# Aluminium-doped crystals: distance to the site's neighbours and change in volume per atom

For 17 aluminium-doped crystals, the distance to the site's neighbours and change in volume per atom were calculated with PBE. The calculations were done in CP2K 2026.2. The table shows the results.

```
crystal  crystal structure                                                             defect  mean distance to neighbours (Å)  change in volume (%)
Ge                 diamond                                         Al-doped, cell of 32 atoms                            2.486                 0.122
Ge3As4               I-43d                                         Al-doped, cell of 28 atoms                            2.515                −1.172
SiGe3                  R3m                                         Al-doped, cell of 28 atoms                            2.478                 0.206
TaSi2C3               P3m1                                         Al-doped, cell of 24 atoms                            2.018                −1.501
ZrSiC2              P6_3mc                                         Al-doped, cell of 32 atoms                            2.077                 0.900
LuSc2F9               Cmmm                                         Al-doped, cell of 24 atoms                            1.867                −5.268
Si5Ge                 P3m1                                         Al-doped, cell of 36 atoms                            2.431                 0.348
Ge7Pb                 P3m1                                         Al-doped, cell of 32 atoms                            2.504                −0.162
Si3Ge                   Pm                                         Al-doped, cell of 24 atoms                            2.443                 0.574
RuO2              P4_2/mnm                                         Al-doped, cell of 24 atoms                            1.925                −1.672
GeSn           zinc blende                                         Al-doped, cell of 32 atoms                            2.535                −1.478
Si3Sn5               P-43m                                         Al-doped, cell of 32 atoms                            2.700                 0.561
SiGe7                 P3m1                                         Al-doped, cell of 32 atoms                            2.475                −0.060
Si3Ge5                  Cm                                         Al-doped, cell of 32 atoms                            2.450                 0.191
MgZnF4                Cmmm  Al-doped, −2% biaxial strain in the (001) plane, cell of 24 atoms                            1.857                 0.980
Au2Pb          cubic Laves                                         Al-doped, cell of 24 atoms                            3.335                −1.751
SnPbTeS                R3m                                         Al-doped, cell of 28 atoms                            2.400                −2.772
```

The distance to the site's neighbours does not show a clear connection to the change in volume per atom here. I split the table into two groups. The 8 crystals that contain silicon have a mean change in volume per atom of 0.152 %. For the rest, the mean is −1.464 %.